Crystals that contain tin: minimum direct gap and mean nearest-neighbour distance

The following table covers 12 crystals that contain tin and gives their minimum direct gap and mean nearest-neighbour distance as calculated with PBE+D3(BJ) in ABINIT 10.8.3. The mean atomic mass column reflects the formula of each crystal, not a computed value.

| crystal | structure | mean atomic mass (u) | minimum direct gap (eV) | mean nearest-neighbour distance (Å) |
|---|---|---|---|---|
| SnC7 | P-43m | 25 | 1.482 | 1.7099 |
| MgSnO2 | P4mm | 44 | 1.937 | 2.0577 |
| ZnSnO2 | P4mm | 54 | 1.838 | 2.0723 |
| SnO2 | P6_3mc | 50 | 1.655 | 2.1131 |
| SnSeS | Cc | 77 | 1.121 | 2.4731 |
| SnSeS | I2_12_12_1 | 77 | 1.272 | 2.4740 |
| CdSnS2 | R3m | 74 | 0.730 | 2.5455 |
| SnSe2 | Ibam | 92 | 1.332 | 2.5786 |
| SnS2 | Fd-3m | 61 | 1.162 | 2.5823 |
| SnS2 | P6_3mc | 61 | 1.387 | 2.5844 |
| SnSeS | P3m1 | 77 | 1.216 | 2.6436 |
| Cs2SnBr6 | Fm-3m | 96 | 1.189 | 2.9156 |

At 2.9156 Å, the mean nearest-neighbour distance of Cs2SnBr6 is the largest in the set. SnC7 has the smallest, 1.7099 Å. The mean atomic mass and the mean nearest-neighbour distance mostly increase together across the table. SnSeS (Cc) and SnS2 (Fd-3m) go the other way. SnSeS (Cc) has the higher mean atomic mass, 77 u against 61 u, and still its mean nearest-neighbour distance is smaller, 2.4731 Å against 2.5823 Å.